**Mean nearest-neighbour distance and band gap for a set of crystals of space group I-42d**

Calculations with PW91 in VASP 6.6.1 give the mean nearest-neighbour distance and band gap of the 9 crystals of space group I-42d listed here. Unlike the other columns, the mean atomic mass is not calculated but taken from the formula of each crystal.

```json
[
  {"crystal": "LiBO2", "mean atomic mass (u)": 12.4, "mean nearest-neighbour distance (Å)": 1.6123, "band gap (eV)": 7.34},
  {"crystal": "SiS2", "mean atomic mass (u)": 30.7, "mean nearest-neighbour distance (Å)": 2.1525, "band gap (eV)": 3.28},
  {"crystal": "LiGaS2", "mean atomic mass (u)": 35.2, "mean nearest-neighbour distance (Å)": 2.3398, "band gap (eV)": 2.92},
  {"crystal": "NaGaS2", "mean atomic mass (u)": 39.2, "mean nearest-neighbour distance (Å)": 2.4261, "band gap (eV)": 2.59},
  {"crystal": "SiTe2", "mean atomic mass (u)": 94.4, "mean nearest-neighbour distance (Å)": 2.5497, "band gap (eV)": 1.03},
  {"crystal": "AgGaS2", "mean atomic mass (u)": 60.4, "mean nearest-neighbour distance (Å)": 2.3775, "band gap (eV)": 0.92},
  {"crystal": "GaAgSe2", "mean atomic mass (u)": 83.9, "mean nearest-neighbour distance (Å)": 2.5123, "band gap (eV)": 0.21},
  {"crystal": "GaAgTe2", "mean atomic mass (u)": 108.2, "mean nearest-neighbour distance (Å)": 2.7103, "band gap (eV)": 0.17},
  {"crystal": "InAgSe2", "mean atomic mass (u)": 95.2, "mean nearest-neighbour distance (Å)": 2.6527, "band gap (eV)": 0.00}
]
```

On the whole, the crystals whose mean atomic mass is higher are those whose band gap is smaller. SiTe2 and AgGaS2 go against this tendency. The mean atomic mass of SiTe2 is higher (94.4 u against 60.4 u), while its band gap is larger: 1.03 eV against 0.92 eV. Grouping the table shows a mean band gap of 0.33 eV among the 4 crystals that contain silver and of 3.43 eV among the remainder. Among these crystals, the band gap is largest for LiBO2 and smallest for InAgSe2, at 7.34 eV and 0.00 eV respectively.